## Band gaps across crystals of space group R-3

What follows is a table of 11 crystals of space group R-3. The band gaps in it were calculated at the HSE06@PBE level with GPAW. The crystal structures were relaxed beforehand with r2SCAN+D3(BJ), not with the method used for these values. Unlike the other columns, the mean atomic mass is simply worked out from the formula.

| crystal | band gap (eV) | mean atomic mass (u) |
|---|---|---|
| Zr2HfSe6 | 1.2 | 93 |
| AgBiP2Se6 | 2.0 | 85 |
| CdPSe3 | 2.0 | 76 |
| SbI3 | 2.6 | 126 |
| PI3 | 2.6 | 103 |
| AsI3 | 2.8 | 114 |
| S | 2.9 | 32 |
| BiI3 | 3.0 | 147 |
| LaI3 | 4.6 | 130 |
| MgGeO3 | 5.9 | 29 |
| Si2H2O3 | 8.1 | 15 |

The largest band gap in the table belongs to Si2H2O3 (8.1 eV). The smallest belongs to Zr2HfSe6 (1.2 eV). For these crystals, knowing the mean atomic mass doesn't tell you much about the band gap. The series PI3 2.6 eV, AsI3 2.8 eV, SbI3 2.6 eV, BiI3 3.0 eV swaps a single element for the next one down its group, but the band gap neither rises nor falls all the way.